Crystals of space group P4/mmm: formation energy and density

What follows are calculated formation energy and density for 11 crystals of space group P4/mmm. I did the calculations in VASP at the PBEsol level. I added the mean atomic mass for comparison, but it comes straight from the formula rather than from the calculations.

```
crystal     formation energy (eV/atom)  mean atomic mass (u)  density (g/cm³)
Ca6SiSnO2                       -1.627                  41.9             3.31
Ti2Al12WMo                      -0.323                  43.7             4.81
NaZr2InO6                       -2.423                  41.6             5.11
TaNb2Mo3                        -0.154                 109.1            11.12
La2CdSnO6                       -2.171                  60.5             7.10
TaAlPb2O6                       -2.306                  71.8             9.80
ZrMoN2                          -1.105                  53.8             8.25
TaRuPb2O6                       -1.703                  79.2            10.32
Al7Si                            0.032                  27.1             2.83
NbPtMo2                         -0.171                 120.0            12.71
BaSrAl8                         -0.229                  44.1             3.27
```

- The formation energy ranges from -2.423 eV/atom for NaZr2InO6 up to 0.032 eV/atom for Al7Si.
- I looked for a trend between density and formation energy, but the values look scattered.
- Split by whether they contain oxygen, the crystals give mean formation energies of -2.046 eV/atom (those 5) and -0.325 eV/atom (the rest).
- With a density of 3.31 g/cm³, Ca6SiSnO2 is close to BaSrAl8 at 3.27 g/cm³. Their formation energies, though, are -1.627 eV/atom and -0.229 eV/atom.

These results don't show which of the crystals can be made. Some of them exist only on paper.